### Calculated density of states near the Fermi level and maximum atomic spin moment of crystals that contain titanium

For 12 crystals that contain titanium, the density of states near the Fermi level and maximum atomic spin moment given below were calculated with PBEsol in SIESTA. Before these calculations, the geometries were relaxed with r2SCAN. The mean atomic mass is not a calculated result but follows directly from the chemical formula.

```
crystal	DOS within 0.2 eV of the Fermi level (states/eV per atom)	max. spin moment of an atom (μB)	mean atomic mass (u)
Y3TiO6 (P-62m)	0.464	0.6	41.06
TiFeO3 (R-3)	0.388	3.6	30.34
La2TiCoO6 (Fm-3m)	0.508	2.5	48.06
TiVO4 (I-4m2)	0.515	0.9	27.13
Ba2TiVO6 (P4/mmm)	0.224	0.9	46.95
TiRuPb2O6 (I4/m)	0.315	1.3	65.93
TiBO3 (R-3c)	0.645	0.9	21.33
Ti3CrCN3 (Cm)	0.279	2.0	31.20
TiRuO4 (Cmmm)	0.599	0.7	35.49
TiTaCoRu (P4mm)	0.828	1.2	97.20
TiCrSiC3 (P3m1)	0.375	1.8	27.33
LaTiAl2O6 (P4/mmm)	0.246	1.0	33.67
```

Across the table, the maximum atomic spin moment varies without evident dependence on the density of states near the Fermi level. No crystal in the table exceeds TiFeO3 in maximum atomic spin moment, at 3.6 μB, and none falls below Y3TiO6, at 0.6 μB.